**Results for crystals that contain zirconium: effective electron mass and minimum direct gap**

The following 11 crystals that contain zirconium are shown with effective electron mass and minimum direct gap. The calculations used GLLB-SC and were run in GPAW. The crystal structures used here were relaxed beforehand with PBEsol. The mean atomic mass is fixed by the formula. It is not an output of the calculations.

| crystal | structure | mean atomic mass (u) | electron mass (mₑ) | minimum direct gap (eV) |
|---|---|---|---|---|
| ZrHf3O8 | I-42m | 63 | 1.125 | 7.635 |
| ZrHfO4 | P-4m2 | 56 | 1.102 | 7.513 |
| ZrHfO4 | Pmmn | 56 | 1.194 | 7.378 |
| Zr3HfO8 | Pmm2 | 48 | 1.067 | 7.366 |
| ZrWMoO8 | Cm | 45 | 1.272 | 5.071 |
| Ba3ZrTi2O9 | Cmm2 | 50 | 0.850 | 4.565 |
| ZrHfGeSnO8 | Pm | 49 | 0.445 | 4.322 |
| ZrTiS4 | I-4 | 45 | 1.176 | 3.218 |
| ZrGeO4 | P-4m2 | 38 | 0.334 | 2.861 |
| Zr2SiGe3N8 | Cm | 39 | 0.193 | 2.174 |
| ZrSiC2 | P6_3mc | 36 | 0.534 | 1.854 |

ZrHf3O8 has the largest minimum direct gap in the table, 7.635 eV. ZrSiC2 has the smallest minimum direct gap, 1.854 eV. Crystals with a higher mean atomic mass mostly have a larger minimum direct gap too. Not every pair fits. For Ba3ZrTi2O9 the mean atomic mass is 50 u, for Zr3HfO8 it is 48 u, so Ba3ZrTi2O9 has the higher mean atomic mass. Its minimum direct gap, 4.565 eV, is still smaller than that of Zr3HfO8, 7.366 eV. Of these crystals, 5 contain hafnium. Their mean minimum direct gap is 6.843 eV, against 3.291 eV for the others. Calculations of this kind do not show whether all of these crystals can be made. Some exist only on paper.